The following table collects the calculated band gaps of 15 crystals that contain oxygen. The calculations were carried out in VASP 6.6.1 at the r2SCAN level. The structures used here are those obtained earlier by relaxation with PBE+D3(BJ). The column of mean atomic masses does not derive from the calculations. It follows from the composition given by the formula.

| crystal | band gap (eV) | mean atomic mass (u) |
|---|---|---|
| LaIO (P4/nmm) | 3.72 | 93.9 |
| SbAsO4 (P2_1/m) | 3.51 | 43.4 |
| AlBiO3 (R3m) | 2.98 | 56.8 |
| Nb2O5 (C2/m) | 2.62 | 38.0 |
| TeO2 (Pbca) | 2.40 | 53.2 |
| AlBiO3 (P4mm) | 2.35 | 56.8 |
| SnO (Pmn2_1) | 1.60 | 67.4 |
| NdIO (P4/nmm) | 1.58 | 95.7 |
| WMoO4 (Cm) | 0.89 | 57.3 |
| CdSnO2 (Imma) | 0.78 | 65.8 |
| TiBrO (Pmmn) | 0.00 | 47.9 |
| AgAsO2 (P4mm) | 0.00 | 53.7 |
| TaNbO4 (Cm) | 0.00 | 56.3 |
| HgBiO2 (P6_3/mmc) | 0.00 | 110.4 |
| AgPO2 (P4mm) | 0.00 | 42.7 |

For the crystals in the table, the mean atomic mass does not follow the band gap in any evident way.